The following table gives calculated values of mean nearest-neighbour distance and formation energy for 11 crystals that contain tungsten. The calculations were carried out in VASP 6.6.1 at the r2SCAN+rVV10 level. Unlike the other columns, the mean atomic mass was not calculated but derived from the formula of each crystal.

| crystal | mean nearest-neighbour distance (Å) | formation energy (eV/atom) | mean atomic mass (u) |
|---|---|---|---|
| WO3 (P-42_1m) | 1.785 | -2.283 | 57.96 |
| W2N (R-3m) | 2.167 | -0.182 | 127.23 |
| WSeS (P-6m2) | 2.468 | -0.774 | 98.29 |
| ZrWSe2S2 (P3m1) | 2.554 | -1.045 | 82.85 |
| W2MoSi6 (C222) | 2.555 | -0.332 | 70.24 |
| TaW3 (Ama2) | 2.620 | 0.056 | 183.12 |
| WMoTe3Se (P3m1) | 2.665 | -0.299 | 123.59 |
| TiW3 (P2/m) | 2.691 | -0.047 | 149.85 |
| ReWTe4 (P-3m1) | 2.713 | 0.042 | 146.74 |
| W3Mo (P2/m) | 2.727 | 0.004 | 161.87 |
| NbW2MoTe8 (P-6m2) | 2.745 | -0.240 | 131.44 |

The mean nearest-neighbour distance spans a range from 1.785 Å for WO3 up to 2.745 Å for NbW2MoTe8. On the whole, the mean atomic mass is higher where the mean nearest-neighbour distance is larger, even if not every pair of crystals follows this pattern. One pair that departs from this trend is NbW2MoTe8 and TaW3. Although the mean nearest-neighbour distance of NbW2MoTe8 is larger (2.745 Å compared with 2.620 Å), its mean atomic mass of 131.44 u is lower than the 183.12 u found for TaW3. In the results for W2MoSi6 and W2N, the expected ordering is broken once more, as the mean atomic mass of W2MoSi6, 70.24 u, is lower than the 127.23 u of W2N, even though W2MoSi6 has the larger mean nearest-neighbour distance, with 2.555 Å compared with 2.167 Å.

These results say nothing about whether all of the crystals can be made, and some of them have so far existed only on paper.